This table contains 13 point defects in crystals that contain bismuth. Their maximum gap near the Fermi level, change in volume per atom and distance to the site's neighbours were not taken from experiment but calculated with PBE+D3(BJ) in VASP 6.6.1.

| crystal | crystal structure | defect | max. gap near the Fermi level (eV) | change in volume (%) | mean distance to neighbours (Å) |
|---|---|---|---|---|---|
| BiSBr | Pnma | Cd-doped, cell of 24 atoms | 1.612 | −0.69 | 2.7587 |
| BiSb3Te6 | Cm | Sc-doped, cell of 30 atoms | 0.385 | −0.41 | 2.9475 |
| Bi3SbTe4Se2 | R3m | Mn-doped, cell of 30 atoms | 0.366 | −2.49 | 2.8360 |
| CuBiSCl2 | Cmcm | 16.7% Br | 0.429 | 3.24 | 2.6742 |
| BiSbSe3 | Pnma | 25% Sn | 0.513 | −0.89 | 2.9894 |
| BiSbTeSe2 | R3m | 14.3% As | 0.332 | −1.49 | 3.0009 |
| BiSeI | Pnma | 25% As | 0.750 | −0.12 | 2.8110 |
| Bi2Sb2Te5Se | R3m | 16.7% Pb | 0.236 | −0.39 | 3.1744 |
| Bi2TeSe2 | R-3m | Ge-doped, cell of 35 atoms | 0.534 | −1.64 | 2.8982 |
| InBi3Se3S3 | Cm | I-doped, cell of 30 atoms | 0.460 | 2.32 | 3.2769 |
| Bi2Sb2Se3S3 | Pm | 16.7% P | 0.795 | −1.14 | 2.6703 |
| Bi2Se3 | R-3m | 8.33% Cl, −1% biaxial strain in the (0001) plane | 0.423 | 0.51 | 2.9044 |
| BiSCl | Pnma | Mg-doped, cell of 24 atoms | 1.595 | −1.55 | 2.5851 |

For most crystals in the table, a larger distance to the site's neighbours is accompanied by a smaller maximum gap near the Fermi level. Against this tendency, the maximum gap near the Fermi level of BiSbSe3 with 25% Sn (0.513 eV) is larger than that of Mn-doped Bi3SbTe4Se2 (0.366 eV), even though the distance to the site's neighbours of BiSbSe3 with 25% Sn (2.9894 Å) is larger than that of Mn-doped Bi3SbTe4Se2 (2.8360 Å). At the upper end of the range of distance to the site's neighbours lies I-doped InBi3Se3S3 with 3.2769 Å. At the lower end lies Mg-doped BiSCl with 2.5851 Å. Averaged over the 9 crystals that contain selenium, the distance to the site's neighbours is 2.9513 Å. For the other crystals the average is 2.7414 Å.